# Films that contain indium, ionisation energy, electron affinity, mean nearest-neighbour distance and band gap

For 9 films that contain indium I calculated the ionisation energy, electron affinity, mean nearest-neighbour distance and band gap with PBEsol+D3(BJ), using SIESTA 5.4.2. The results are in the table below.

| crystal | crystal structure | film | ionisation energy (eV) | electron affinity (eV) | mean nearest-neighbour distance (Å) | band gap (eV) |
|---|---|---|---|---|---|---|
| In2PBr(100) | Pmn2_1 | 6.2 Å | 4.657 | 4.36 | 2.718 | 0.3 |
| In2S3(11-20) | R-3c | 13.1 Å | 6.098 | 5.68 | 2.532 | 0.4 |
| In3SbP2(010) | Imm2 | 19.3 Å | 4.472 | 4.01 | 2.582 | 0.5 |
| In2SbP(110) | – | 9 Å, P at the surface | 4.823 | 4.22 | 2.644 | 0.6 |
| In2SbAs(110) | – | 9 Å, As at the surface | 4.708 | 3.97 | 2.708 | 0.7 |
| InSb(110) | – | 9 Å, Sb at the surface | 4.476 | 3.69 | 2.817 | 0.8 |
| AlIn2Sb3(100) | I-4m2 | 4.6 Å | 4.706 | 3.64 | 2.725 | 1.1 |
| AlInP2(11-20) | R3m | 8.1 Å | 5.440 | 4.11 | 2.395 | 1.3 |
| In2O3(0001) | R-3c | 7.2 Å | 7.256 | 5.52 | 2.082 | 1.7 |

Of all entries, In2S3(11-20) has the largest electron affinity, at 5.68 eV, and AlIn2Sb3(100) has the smallest, at 3.64 eV. Crystals with a larger electron affinity mostly have a smaller mean nearest-neighbour distance, though not in every case. One exception is In2PBr(100): its electron affinity is larger than that of In3SbP2(010) (4.36 eV against 4.01 eV), yet its mean nearest-neighbour distance is larger (2.718 Å against 2.582 Å).